Using PBE+D3(BJ) as implemented in VASP, we computed the maximum gap near the Fermi level, distance to the site's neighbours and change in volume per atom of 8 point defects in crystals that contain tellurium, and the table shows them side by side.

```
crystal	crystal structure	defect	max. gap near the Fermi level (eV)	mean distance to neighbours (Å)	change in volume (%)
WMo3TeSe7	Cm	S-doped, cell of 24 atoms	0.70	2.41	-0.728
Sb2Te3	R-3m	7.14% Mg	0.24	2.97	-1.145
WTeSe	P-6m2	Nb-doped, cell of 24 atoms	0.45	2.76	1.049
Mo2TeSe3	P3m1	12.5% Ta	0.41	2.57	0.449
Sb2TeSe2	R-3m	Ge-doped, +3% biaxial strain in the (0001) plane, cell of 35 atoms	0.20	2.99	-0.665
YBiTe3	R3m	16.7% I, +0.8% biaxial strain in the (0001) plane	0.22	3.66	4.772
BiSb3Te6	Cm	Sc-doped, cell of 30 atoms	0.39	2.95	-0.409
MoTeS	Cm	V-doped, cell of 27 atoms	0.57	2.61	-1.240
```

The largest distance to the site's neighbours in the table belongs to YBiTe3 with 16.7% I, at 3.66 Å, and the smallest distance to the site's neighbours to S-doped WMo3TeSe7, at 2.41 Å. A larger distance to the site's neighbours generally goes with a smaller maximum gap near the Fermi level here, although individual crystals may not follow it. The rule does not hold for every pair. Nb-doped WTeSe has a larger distance to the site's neighbours than Mo2TeSe3 with 12.5% Ta (2.76 Å against 2.57 Å), yet a larger maximum gap near the Fermi level (0.45 eV against 0.41 eV). Splitting the table helps: the 3 entries that contain molybdenum average 2.53 Å in distance to the site's neighbours, the remaining ones 3.07 Å.